The values in the table are not measured but calculated: distance to the site's neighbours and change in volume per atom for 10 point defects in crystals that contain arsenic, obtained with GFN1-xTB in tblite.

| crystal | crystal structure | defect | mean distance to neighbours (Å) | change in volume (%) |
|---|---|---|---|---|
| Ga2In3As4P | R3m | Pb-doped, cell of 30 atoms | 2.70 | 1.5 |
| Ga2AsP | R3m | 14.3% S | 2.52 | 1.8 |
| Al5GaAs6 | P3m1 | 20% Si | 2.38 | 0.4 |
| Al3Ga3SbAs5 | P3m1 | 16.7% Ge | 2.49 | 1.0 |
| Al2GaAs3 | P3m1 | S-doped, cell of 24 atoms | 2.49 | 1.6 |
| Ga3AlAs4 | Pmm2 | 8.33% Si | 2.37 | 0.4 |
| BAs | zinc blende | P-doped, cell of 54 atoms | 2.01 | -0.2 |
| AlAs | wurtzite | 5.56% Zn | 2.53 | 0.7 |
| In3AsP2 | P3m1 | Sb-doped, cell of 24 atoms | 2.78 | 1.8 |
| B5As2P3 | Imm2 | 6.67% S | 2.00 | -0.2 |

As a rule, the change in volume per atom and the distance to the site's neighbours rise together here, although the rule need not hold for every pair. Check S-doped Al2GaAs3 and AlAs with 5.56% Zn for yourself. S-doped Al2GaAs3 has the larger change in volume per atom (1.6 %, against 0.7 % for AlAs with 5.56% Zn), yet its distance to the site's neighbours (2.49 Å) is smaller than that of AlAs with 5.56% Zn (2.53 Å).